**Computed mean nearest-neighbour distance and surface energy across films with (100) faces**

The table below lists the mean nearest-neighbour distance and surface energy of 12 films with (100) faces. All values were calculated with MACE-MPA-0 in MACE.

```
crystal         crystal structure    film  mean nearest-neighbour distance (Å)  surface energy (J/m²)
Li2CdSiO4(100)               C2/m   9.6 Å                                 1.91                  0.519
CuAu5Sn6(100)                C2/m  13.2 Å                                 2.78                  0.543
TiSnO4(100)                 I-4m2   5.8 Å                                 1.94                  0.698
InNi2Sb(100)               Pmn2_1   3.8 Å                                 2.50                  0.739
SrAl4(100)                 I4/mmm   6.6 Å                                 2.81                  0.852
HfTiO4(100)                  P2_1   9.9 Å                                 1.94                  1.073
CaMnSi(100)                P4/nmm   9.8 Å                                 2.55                  1.107
SnSiO4(100)                    C2   5.0 Å                                 1.75                  1.115
NiAs2(100)                   Pnnm   7.1 Å                                 2.30                  1.159
Ni3Mo(100)                   Pmmn   6.4 Å                                 2.52                  2.277
FeCoB2(100)                Pmn2_1   7.5 Å                                 1.94                  2.740
PtRu3(100)                   Imm2   6.8 Å                                 2.62                  2.764
```

In the mean nearest-neighbour distance column, the top value is found for SrAl4(100) and the bottom value for SnSiO4(100), 2.81 Å and 1.75 Å respectively. In these data the mean nearest-neighbour distance does not follow the surface energy in any evident way. Although CaMnSi(100) (1.107 J/m²) and SnSiO4(100) (1.115 J/m²) hardly differ in surface energy, the mean nearest-neighbour distance is 2.55 Å for the first and 1.75 Å for the second.